### Table of calculated net spin moment per atom and density of states near the Fermi level: crystals that contain molybdenum

The following table gives the net spin moment per atom and density of states near the Fermi level of 6 crystals that contain molybdenum, as calculated in Quantum ESPRESSO 7.5 with PBEsol. The mean atomic mass in the table is not a result of the calculations. It follows directly from the formula.

```
crystal,structure,mean atomic mass (u),net moment per atom (μB),DOS within 0.2 eV of the Fermi level (states/eV per atom)
MoPbS4,Cmmm,71.90,0.06,0.5
Sr2CoMoO6,Fm-3m,42.61,0.30,0.4
Sr2TiMoO6,I4/m,41.51,0.00,0.3
NbV2MoSe6,R3,76.46,0.17,0.7
Fe2MoB4,Immm,35.84,0.20,0.5
Li4MoO4,I4/m,20.86,0.07,0.3
```

In most cases, a higher density of states near the Fermi level goes together with a higher mean atomic mass. Comparing Fe2MoB4 with Sr2CoMoO6 shows an exception. The density of states near the Fermi level of Fe2MoB4 is higher (0.5 states/eV per atom against 0.4 states/eV per atom), while its mean atomic mass is lower (35.84 u against 42.61 u). The 3 crystals that contain oxygen have a mean density of states near the Fermi level of 0.3 states/eV per atom. For the others, the mean is 0.6 states/eV per atom. The calculations do not establish that every crystal here can be made, and a few exist only on paper.